Gap between filled and empty levels and maximum atomic spin moment of point defects in crystals that contain hydrogen

For 8 point defects in crystals that contain hydrogen, the table reports the gap between filled and empty levels and maximum atomic spin moment, computed at the r2SCAN level in VASP 6.6.1. The crystal structures were relaxed beforehand with PBEsol.

| crystal | crystal structure | defect | gap between filled and empty levels (eV) | max. spin moment of an atom (μB) |
|---|---|---|---|---|
| LiHS | Pmc2_1 | 25% Mn | 0.138 | 3.88 |
| LuH3O3 | P6_3 | Ti-doped, cell of 28 atoms | 0.354 | 0.92 |
| NaHO | Pbcm | H vacancy, cell of 23 atoms | 1.189 | 0.71 |
| RbNaH2O2 | Pm | N-doped, cell of 36 atoms | 1.802 | 0.62 |
| NaAs3H2O9 | P-1 | H vacancy (site 2 of 2), cell of 29 atoms | 0.288 | 0.57 |
| LiAlH4 | Cmm2 | Al vacancy, +0.75% biaxial strain in the (110) plane, cell of 47 atoms | 2.723 | 0.26 |
| MgH2O2 | – | Li-doped, sheet, cell of 35 atoms | 0.000 | 0.10 |
| Li4PH | C2/c | H vacancy, cell of 23 atoms | 0.323 | 0.04 |

The values of the maximum atomic spin moment and of the gap between filled and empty levels appear unrelated across these crystals. Of the crystals listed, the Al vacancy in LiAlH4 has the largest gap between filled and empty levels (2.723 eV) and Li-doped MgH2O2 the smallest (0.000 eV).